Selected crystals that contain titanium: calculated density, formation energy and mean nearest-neighbour distance

Values of density, formation energy and mean nearest-neighbour distance are given for 10 crystals that contain titanium. They were obtained from PET-OMat-S calculations run in UPET 0.3.1. Mean atomic mass: computed from the formula, independent of the calculations.

<table>
<tr><th>crystal</th><th>mean atomic mass (u)</th><th>density (g/cm³)</th><th>formation energy (eV/atom)</th><th>mean nearest-neighbour distance (Å)</th></tr>
<tr><td>Zr2Ti3 (R-3m)</td><td>65.2</td><td>5.575</td><td>0.14</td><td>2.8166</td></tr>
<tr><td>TiTaAl4 (P2/m)</td><td>56.1</td><td>5.809</td><td>−0.34</td><td>2.7292</td></tr>
<tr><td>TiSiGe (C2/c)</td><td>49.5</td><td>5.427</td><td>−0.47</td><td>2.5912</td></tr>
<tr><td>Ti3Nb5C4 (P3m1)</td><td>54.7</td><td>6.642</td><td>−0.49</td><td>2.2974</td></tr>
<tr><td>Ti4MoC5 (R-3m)</td><td>34.7</td><td>5.653</td><td>−0.73</td><td>2.1648</td></tr>
<tr><td>TiTaIr2 (P4/mmm)</td><td>153.3</td><td>16.355</td><td>−0.73</td><td>2.7127</td></tr>
<tr><td>Ti3C2 (P6_3/mmc)</td><td>33.5</td><td>4.506</td><td>−0.74</td><td>2.0961</td></tr>
<tr><td>TiTa3C4 (Pm-3m)</td><td>79.8</td><td>12.042</td><td>−0.75</td><td>2.2247</td></tr>
<tr><td>HfTi5C3N3 (Pm)</td><td>41.3</td><td>6.662</td><td>−1.36</td><td>2.1442</td></tr>
<tr><td>Ti8N5 (P-4m2)</td><td>34.8</td><td>4.947</td><td>−1.47</td><td>2.0586</td></tr>
</table>

The mean nearest-neighbour distance is largest for Zr2Ti3 and smallest for Ti8N5, at 2.8166 Å and 2.0586 Å respectively. Crystals with a higher formation energy tend to have a larger mean nearest-neighbour distance.

An exception is Ti3Nb5C4: its formation energy is higher than that of TiTaIr2 (−0.49 eV/atom against −0.73 eV/atom), yet its mean nearest-neighbour distance is smaller (2.2974 Å against 2.7127 Å). Pair with matching formation energy but differing mean nearest-neighbour distance: TiTaIr2 (−0.73 eV/atom, 2.7127 Å) and Ti3C2 (−0.74 eV/atom, 2.0961 Å).